The following table gives volume per atom, band gap and density for 8 crystals of three elements. Each value is a calculated one. The method is LDA, and the program is SIESTA 5.4.2.

\begin{tabular}{lrrr}
\hline
crystal & volume per atom (Å³) & band gap (eV) & density (g/cm³) \\
\hline
TiSiC2 (R3m) & 11.46 & 1.206 & 3.6 \\
SrAs2O6 (P-31m) & 12.42 & 3.241 & 5.0 \\
ScInO3 (R-3c) & 11.92 & 1.938 & 5.8 \\
Sn2SeS (Pmn2\_1) & 24.51 & 0.478 & 5.9 \\
Zn3CdO4 (Pm) & 12.43 & 0.436 & 6.2 \\
MgSnPb (Fmmm) & 25.50 & 0.000 & 7.6 \\
FeBi2Se4 (R-3m) & 24.57 & 0.000 & 7.6 \\
Pd2GeSn (Pmn2\_1) & 17.17 & 0.000 & 9.8 \\
\hline
\end{tabular}

ScInO3 and Sn2SeS match closely in density (5.8 g/cm³, 5.9 g/cm³). Yet the band gap of ScInO3 is 1.938 eV, while that of Sn2SeS is 0.478 eV. Crystals with a higher density mostly have a smaller band gap. An exception is SrAs2O6. Its density of 5.0 g/cm³ is higher than the 3.6 g/cm³ of TiSiC2. Its band gap of 3.241 eV is larger than the 1.206 eV of TiSiC2.